# Comparison of crystals that contain aluminium by volume per atom, density and minimum optical phonon frequency

Runs with CHGNet 0.3.0 in the chgnet package give the volume per atom, density and minimum optical phonon frequency of 13 crystals that contain aluminium shown below. Unlike the other values, the mean atomic mass follows directly from the formula.

```
crystal                    volume per atom (Å³)  mean atomic mass (u)  density (g/cm³)  min. optical phonon at Γ (cm⁻¹)
GaAlAs2 (R3m)                            23.635                 61.64              4.3                            31.64
AlInP2 (R3m)                             23.056                 50.94              3.7                            66.61
Al2S3 (R-3)                              17.707                 30.03              2.8                            69.67
AlAsO4 (I-4)                             16.968                 27.65              2.7                           114.02
YAlBi2O6 (P4/mmm)                        13.741                 62.98              7.6                          −315.81
Al4C3 (R-3m)                             11.655                 20.57              2.9                           141.70
AlFeBi2O6 (P4/mmm)                       11.557                 59.68              8.6                          −226.00
GaAlN2 (R3m)                             11.157                 31.18              4.6                           146.84
LaAlO3 (cubic perovskite)                11.078                 42.78              6.4                            90.01
SrCaAl2O6 (P4/mmm)                       10.903                 27.77              4.2                           107.27
GaAl3N4 (P-4m2)                          10.886                 25.84              3.9                           154.89
LaLuAl2O6 (I-42m)                        10.581                 46.38              7.3                          −133.99
LaScAl2O6 (I-42m)                        10.373                 33.38              5.3                          −216.08
```

Sorting by mean atomic mass roughly reverses the order by minimum optical phonon frequency: the higher the mean atomic mass, the lower the minimum optical phonon frequency, on the whole. Compare AlInP2 with LaScAl2O6: the mean atomic mass of AlInP2 is higher at 50.94 u (against 33.38 u), but its minimum optical phonon frequency of 66.61 cm⁻¹ is higher than the −216.08 cm⁻¹ of LaScAl2O6. Averaged over the 7 crystals that contain oxygen, the minimum optical phonon frequency is −82.94 cm⁻¹. The others average 101.89 cm⁻¹. Of all entries, YAlBi2O6 shows the lowest minimum optical phonon frequency, −315.81 cm⁻¹, and GaAl3N4 the highest minimum optical phonon frequency, 154.89 cm⁻¹.

The table lists imaginary frequencies as negative numbers. Where one appears, the structure is not stable in this form.